Here we collect calculated band gaps for 9 crystals that contain lithium. The calculations used G0W0@PBEsol and were run in VASP 6.6.1. All structures used here were first relaxed with PBE. The mean atomic mass in the table is not a result of the calculations. It follows directly from the formula.

```
crystal     structure  mean atomic mass (u)  band gap (eV)
LiCl         wurtzite                  21.2            8.6
Li3Bi        P6_3/mmc                  57.4            0.9
RbLiSO           P3m1                  35.1            2.8
LiAlO2           R-3m                  16.5            8.9
Li2ZrTeO6          R3                  32.9            4.9
NaLiH2         P4/mmm                   8.0            5.6
NaLiTaNbO6         R3                  40.0            4.8
Li3Sb        P6_3/mmc                  35.6            1.1
Li2TaSbO6        P4/m                  41.3            3.3
```

The band gap is largest for LiAlO2 (8.9 eV) and smallest for Li3Bi (0.9 eV). The band gap and the mean atomic mass tend to move in opposite directions here: a larger band gap usually comes with a lower mean atomic mass. The trend does not hold for NaLiTaNbO6 and RbLiSO. The band gap is 4.8 eV for NaLiTaNbO6 and 2.8 eV for RbLiSO, while the mean atomic mass is 40.0 u and 35.1 u respectively, so the mean atomic mass of NaLiTaNbO6 is higher. Li2TaSbO6 and Li3Sb do not follow the tendency either. Although the band gap of Li2TaSbO6 is larger (3.3 eV versus 1.1 eV), Li2TaSbO6 has a mean atomic mass that is higher than that of Li3Sb, 41.3 u versus 35.6 u.

Calculations of this kind do not tell us whether all of these crystals can actually be made, and some of them exist only on paper.